The numbers below are calculated, not measured. They give minimum direct gaps for 9 crystals that contain sodium, from TPSS runs in Quantum ESPRESSO 7.5. The structures were relaxed with r2SCAN before these calculations. The mean atomic mass isn't a calculated result. It follows from the formula.

```json
[
  {"crystal": "NaBF4", "structure": "Cmcm", "mean atomic mass (u)": 18, "minimum direct gap (eV)": 9.222},
  {"crystal": "CsNaCl2", "structure": "Cmcm", "mean atomic mass (u)": 57, "minimum direct gap (eV)": 5.260},
  {"crystal": "KNaCl2", "structure": "P4/mmm", "mean atomic mass (u)": 33, "minimum direct gap (eV)": 5.210},
  {"crystal": "NaBO2", "structure": "P2_1/c", "mean atomic mass (u)": 16, "minimum direct gap (eV)": 4.946},
  {"crystal": "NaLaHf2O6", "structure": "Fm-3m", "mean atomic mass (u)": 61, "minimum direct gap (eV)": 3.360},
  {"crystal": "Na2AgI3", "structure": "P-3m1", "mean atomic mass (u)": 89, "minimum direct gap (eV)": 2.692},
  {"crystal": "CsNaNb2O6", "structure": "P4/mmm", "mean atomic mass (u)": 44, "minimum direct gap (eV)": 1.628},
  {"crystal": "NaYCo4O8", "structure": "F-43m", "mean atomic mass (u)": 34, "minimum direct gap (eV)": 1.159},
  {"crystal": "NaCuO2", "structure": "Cmcm", "mean atomic mass (u)": 30, "minimum direct gap (eV)": 0.933}
]
```

Of all these crystals, NaBF4 has the largest minimum direct gap and NaCuO2 the smallest. The values are 9.222 eV and 0.933 eV. I see no clear link between minimum direct gap and mean atomic mass in this table. Group the crystals by whether they contain oxygen. The 5 that do have a mean minimum direct gap of 2.405 eV. The others come to 5.596 eV.